## Calculated formation energy, density of states near the Fermi level and volume per atom of crystals that contain manganese

The table below gives the formation energy, density of states near the Fermi level and volume per atom of 17 crystals that contain manganese, calculated with PBE in VASP. I should add that the mean atomic mass comes from the formula, not from the calculations.

```
crystal     structure  formation energy (eV/atom)  mean atomic mass (u)  DOS within 0.2 eV of the Fermi level (states/eV per atom)  volume per atom (Å³)
Mn3Ga          I4/mmm                      -0.124                 58.63                                                       0.79                  12.6
TaMn             Cmmm                       0.052                117.94                                                       0.99                  14.7
MnCoP           P-62m                      -0.629                 48.28                                                       0.53                  11.3
Mn6PdIr         P-6m2                      -0.078                 78.53                                                       0.77                  11.8
Mn2NiAuSb2        R3m                      -0.089                101.51                                                       0.24                  19.7
HfVMn            Imma                      -0.249                 94.79                                                       0.69                  15.1
MnNi4          I4/mmm                       0.012                 57.94                                                       1.41                  11.4
MnZn2CdO4          Pm                      -1.286                 45.26                                                       0.12                  13.7
MnCoNiPb        F-43m                       0.209                 94.94                                                       0.82                  14.7
MnNi3Pt4         P4mm                      -0.144                126.42                                                       1.42                  13.7
SrMnPb2        I4/mmm                      -0.043                139.24                                                       0.80                  30.3
MnWB8            P2/m                      -0.181                 32.53                                                       0.13                   8.0
MnNi2P        Heusler                      -0.197                 50.82                                                       0.61                  11.5
MnNi2Pd        I4/mmm                      -0.063                 69.69                                                       1.34                  12.7
MnCuPd2          Pmmm                      -0.207                 82.83                                                       0.38                  14.3
Mn3CoN            R3m                       0.216                 47.55                                                       1.38                  10.9
Mn2PI           P-6m2                      -0.045                 66.94                                                       0.74                  20.0
```

There is a general tendency for the formation energy to be higher where the density of states near the Fermi level is higher. This does not hold for MnNi3Pt4 and SrMnPb2. The density of states near the Fermi level of MnNi3Pt4 is higher, at 1.42 states/eV per atom against 0.80 states/eV per atom, but its formation energy is lower, at -0.144 eV/atom against -0.043 eV/atom.

As a rule, PBE overestimates volumes a little, so the densities it gives are slightly below the measured values. I should add that these calculations say nothing about whether every one of these crystals can be made. Some are known only on paper.